# Computed density of states near the Fermi level, mean nearest-neighbour distance, Fermi velocity and density for crystals that contain platinum

Each row of the table is one of 6 crystals that contain platinum, and the columns give the density of states near the Fermi level, mean nearest-neighbour distance, Fermi velocity and density. These values were obtained by calculation with PW91 in GPAW.

```
crystal    structure  DOS within 0.2 eV of the Fermi level (states/eV per atom)  mean nearest-neighbour distance (Å)  mean Fermi velocity (×10⁵ m/s)  density (g/cm³)
Ni3Pt     Cu3Au type                                                        1.6                                2.585                             2.4           12.609
NiPdPtRu        Pmmm                                                        1.6                                2.701                             2.9           13.699
FeNiPdPt        Pmmm                                                        0.9                                2.662                             3.1           12.608
TiPt       CsCl type                                                        1.4                                2.754                             3.9           12.550
YPt3      Cu3Au type                                                        0.7                                2.915                             4.0           15.975
Ag3Pt     Cu3Au type                                                        0.3                                2.891                             8.6           12.600
```

- Of all the crystals listed, YPt3 has the largest mean nearest-neighbour distance and Ni3Pt the smallest mean nearest-neighbour distance, with 2.915 Å and 2.585 Å.
- A crystal with a higher Fermi velocity will, more often than not, also have a larger mean nearest-neighbour distance.
- Not every pair follows this rule. FeNiPdPt has a higher Fermi velocity than NiPdPtRu (3.1 ×10⁵ m/s against 2.9 ×10⁵ m/s), yet its mean nearest-neighbour distance is smaller: 2.662 Å against 2.701 Å.